The density, volume per atom and density of states near the Fermi level in this table belong to 9 elemental crystals and result from calculations with optB88-vdW in SIESTA 5.4.2.

```
crystal  structure  density (g/cm³)  volume per atom (Å³)  DOS within 0.2 eV of the Fermi level (states/eV per atom)
Zn           I-43d              7.0                 15.54                                                      0.319
Ir           Fd-3m             20.2                 15.78                                                      1.837
Al             hcp              2.6                 17.20                                                      0.441
Mg             fcc              1.8                 22.78                                                      0.486
Mo             bcc             10.0                 15.87                                                      0.637
Nb             bcc              8.5                 18.06                                                      1.548
Ir             hcp             21.6                 14.76                                                      1.252
Zn            R-3m              7.6                 14.31                                                      0.302
Hf             fcc             13.5                 21.95                                                      1.481
```

Sort the table by density, and the density of states near the Fermi level mostly increases along with it. The tendency breaks for Zn (R-3m) and Mg. With 7.6 g/cm³ against 1.8 g/cm³, the density of Zn (R-3m) is higher, yet its density of states near the Fermi level (0.302 states/eV per atom) is lower than that of Mg (0.486 states/eV per atom).

You find a further exception in Ir (hcp) and Nb. Although Ir (hcp) has the higher density, 21.6 g/cm³ compared with 8.5 g/cm³ for Nb, its density of states near the Fermi level of 1.252 states/eV per atom is lower than the 1.548 states/eV per atom of Nb. The density is highest for Ir (hcp), at 21.6 g/cm³, and lowest for Mg, at 1.8 g/cm³.